# Effective hole mass and minimum direct gap across crystals that contain sulfur

Here are calculated effective hole mass and minimum direct gap for 6 crystals that contain sulfur. The calculations were done with PBEsol+D3 in GPAW 26.7.0. The crystal structures were relaxed with HSE06+D3 before these calculations.

| crystal | structure | hole mass (mₑ) | minimum direct gap (eV) |
|---|---|---|---|
| Mg2In2Te2S3 | P-3m1 | 0.26 | 1.5 |
| Mg2Ga2Te2S3 | P-3m1 | 0.27 | 2.0 |
| Mg2Al2Te2S3 | P-3m1 | 0.35 | 2.9 |
| CS2 | Pbcn | 1.54 | 3.3 |
| CS2 | Cmce | 1.70 | 3.4 |
| CS2 | Pnma | 2.33 | 3.4 |

Down the group, the minimum direct gap falls each time: Mg2Al2Te2S3 2.9 eV, Mg2Ga2Te2S3 2.0 eV, Mg2In2Te2S3 1.5 eV. I see a general tendency for a larger effective hole mass to go with a larger minimum direct gap. The 3 crystals that contain tellurium have a mean minimum direct gap of 2.1 eV. The others average 3.4 eV.